# Computed effective hole mass and layer spacing for a set of sheets that contain selenium

For 8 sheets that contain selenium, the table gives the effective hole mass and layer spacing as calculated with PBE+D3(BJ). The calculations were run in the unnamed plane-wave code.

```
crystal	form	hole mass (mₑ)	layer spacing (Å)
ZnCd3Se4	5 layers	0.28	4.72
ZrHf2Se4S2	2 layers	0.18	6.01
Zr3HfSe8	2 layers	0.18	6.06
Mo3TeSeS4	3 layers	1.35	6.35
MoSe2	3 layers	0.93	6.38
GaSe	2 layers	2.02	7.99
Ga2TeSe	4 layers	1.25	8.09
In2TeSe	2 layers	1.64	8.49
```

Looking at the layer spacing column, In2TeSe comes out on top with 8.49 Å and ZnCd3Se4 at the bottom with 4.72 Å. In this table, a larger effective hole mass mostly goes along with a larger layer spacing. Zr3HfSe8 and ZnCd3Se4 are one counterexample. The effective hole mass of ZnCd3Se4 (0.28 mₑ) is larger than that of Zr3HfSe8 (0.18 mₑ), but the layer spacing of ZnCd3Se4 (4.72 Å) is smaller than that of Zr3HfSe8 (6.06 Å). If only the 3 crystals that contain tellurium are considered, the mean layer spacing is 7.64 Å. The remaining crystals give a mean of 6.23 Å.